Calculated effective electron mass, mean nearest-neighbour distance and density of crystals of two elements

Calculations with MS2 in VASP 6.6.1 supply the effective electron mass, mean nearest-neighbour distance and density of 6 crystals of two elements, and these values make up the table below. The column of mean atomic masses is derived from the formulas and not from the calculations.

| crystal | mean atomic mass (u) | electron mass (mₑ) | mean nearest-neighbour distance (Å) | density (g/cm³) |
|---|---|---|---|---|
| ZnTe (R3m) | 96 | 0.106 | 2.625 | 5.7 |
| Sn3As4 (P-43m) | 94 | 0.209 | 2.643 | 5.7 |
| CsCl (CsCl type) | 84 | 0.569 | 3.590 | 3.9 |
| SnC (zinc blende) | 65 | 0.066 | 2.183 | 6.8 |
| Sc2O3 (R-3c) | 28 | 1.716 | 2.083 | 3.9 |
| TiO2 (fluorite) | 27 | 0.845 | 2.081 | 4.8 |

- Of the crystals in the table, CsCl has the largest mean nearest-neighbour distance, at 3.590 Å, and TiO2 the smallest, at 2.081 Å.
- A general tendency may be observed here: the higher the mean atomic mass, the larger, as a rule, the mean nearest-neighbour distance.
- Consider, as a counterexample, ZnTe and CsCl. The mean atomic mass is 96 u for ZnTe and 84 u for CsCl, whereas the mean nearest-neighbour distance is 2.625 Å and 3.590 Å, so the mean nearest-neighbour distance of ZnTe is smaller despite its higher mean atomic mass.